Set: 7 crystals of space group P4/mmm. Quantities: band gap and effective electron mass. Source: PBE calculations in FLEUR MaX-R8.1. Structures come from an earlier relaxation with r2SCAN. The mean atomic mass was not computed in these runs. It is set by the composition.

| crystal | mean atomic mass (u) | band gap (eV) | electron mass (mₑ) |
|---|---|---|---|
| ScInN2 | 46.9 | 0.5 | 0.1 |
| HfSnSO2 | 72.3 | 0.7 | 0.1 |
| ScAl2GaN4 | 28.1 | 0.8 | 0.2 |
| YScAl2N4 | 30.5 | 0.4 | 0.3 |
| RbNaH2 | 27.6 | 2.1 | 0.5 |
| HfAl2PbO6 | 53.6 | 2.2 | 0.5 |
| BaSrTi2O6 | 41.7 | 1.8 | 0.6 |

Of all entries, HfAl2PbO6 shows the largest band gap, 2.2 eV. At the other end is YScAl2N4, with 0.4 eV. A larger band gap usually goes with a larger effective electron mass in this table. The trend fails for HfSnSO2 against YScAl2N4. Band gap: 0.7 eV and 0.4 eV. Effective electron mass: 0.1 mₑ and 0.3 mₑ. The effective electron mass of HfSnSO2 is smaller despite the larger band gap. Mean band gap: 0.6 eV for the 3 crystals that contain scandium, 1.7 eV for the others. The band gaps here come from PBE. They are usually smaller than measured values. Some of these crystals exist only on paper. Whether all of them can be made is not shown by calculations like these.